**Computed basal-plane product of resistivity and mean free path, volume per atom and c-axis Drude plasma energy of crystals of space group R-3m**

For 13 crystals of space group R-3m, we calculated the basal-plane product of resistivity and mean free path, volume per atom and c-axis Drude plasma energy with PBEsol in GPAW 26.7.0, and the results are collected below.

| crystal | basal-plane product of resistivity and mean free path (×10⁻¹⁶ Ω m²) | volume per atom (Å³) | c-axis Drude plasma energy (eV) |
|---|---|---|---|
| GaInTe2 | 11.72 | 26.628 | 6.49 |
| Sc2C | 13.62 | 17.239 | 1.06 |
| TiNbGe2 | 12.53 | 17.150 | 3.11 |
| Al2AsP | 13.27 | 17.050 | 5.25 |
| AlAg | 7.38 | 16.201 | 7.08 |
| Nb2Mo3 | 7.05 | 16.090 | 7.29 |
| Hf2PC | 10.16 | 14.828 | 3.53 |
| ZrHfC2 | 30.44 | 12.496 | 3.30 |
| NiRu | 4.42 | 12.033 | 6.71 |
| HfTaC2 | 10.38 | 11.579 | 6.49 |
| TaNbC2 | 7.40 | 10.968 | 6.90 |
| WB2 | 9.39 | 9.058 | 7.90 |
| MoB2 | 9.99 | 9.003 | 7.47 |

- The c-axis Drude plasma energy is highest for WB2 and lowest for Sc2C, at 7.90 eV and 1.06 eV respectively.
- Broadly speaking, crystals whose basal-plane product of resistivity and mean free path is larger mostly have a lower c-axis Drude plasma energy.
- Comparing WB2 and NiRu shows an exception. The basal-plane product of resistivity and mean free path is larger for WB2 (9.39 ×10⁻¹⁶ Ω m²) than for NiRu (4.42 ×10⁻¹⁶ Ω m²). The c-axis Drude plasma energy, however, is higher for WB2 (7.90 eV) than for NiRu (6.71 eV).
- The basal-plane product of resistivity and mean free path of Hf2PC and of MoB2 is nearly identical, at 10.16 ×10⁻¹⁶ Ω m² and 9.99 ×10⁻¹⁶ Ω m², yet the c-axis Drude plasma energy is 3.53 eV for Hf2PC and 7.47 eV for MoB2.
- Taking only the 5 crystals that contain carbon, the mean c-axis Drude plasma energy is 4.26 eV. For the others it is 6.41 eV.